Computed minimum direct gap and formation energy of crystals of space group P3m1

Calculated minimum direct gap and formation energy for 11 crystals of space group P3m1 are given in the table. The calculations used rev-vdW-DF2 as implemented in Quantum ESPRESSO. Unlike the other columns, the mean atomic mass is taken from the formula rather than from any calculation. As a caveat, the calculations do not demonstrate that all of these crystals can be produced. Some of them have so far been described only on paper.

| crystal | minimum direct gap (eV) | formation energy (eV/atom) | mean atomic mass (u) |
|---|---|---|---|
| InGe2SbS5 | 0.7 | -0.439 | 60.24 |
| CdPb2Cl6 | 2.7 | -1.238 | 82.17 |
| Sc2Ge2Se2S3 | 0.9 | -1.169 | 54.37 |
| Ga4TeSe2S | 0.2 | -0.507 | 74.56 |
| W2TeSe2S | 0.8 | -0.480 | 114.21 |
| ScAlSe3 | 1.2 | -1.294 | 61.77 |
| YInGe2Te5 | 0.7 | -0.490 | 109.67 |
| AlGaB2N4 | 0.8 | -0.375 | 21.79 |
| Ca3SnBr8 | 2.5 | -1.993 | 73.18 |
| ZrSnS4 | 1.5 | -1.105 | 56.36 |
| ZrSnSe2S2 | 0.8 | -0.976 | 72.00 |

There is a general tendency for the formation energy to be lower in crystals whose minimum direct gap is larger, with some departures. Compare AlGaB2N4 with Ga4TeSe2S. The minimum direct gap is 0.8 eV for AlGaB2N4 and 0.2 eV for Ga4TeSe2S, so it is larger for AlGaB2N4, yet the formation energy of AlGaB2N4, -0.375 eV/atom, is higher than the -0.507 eV/atom of Ga4TeSe2S. Of the crystals listed, AlGaB2N4 has the highest formation energy, at -0.375 eV/atom, while Ca3SnBr8 has the lowest, at -1.993 eV/atom.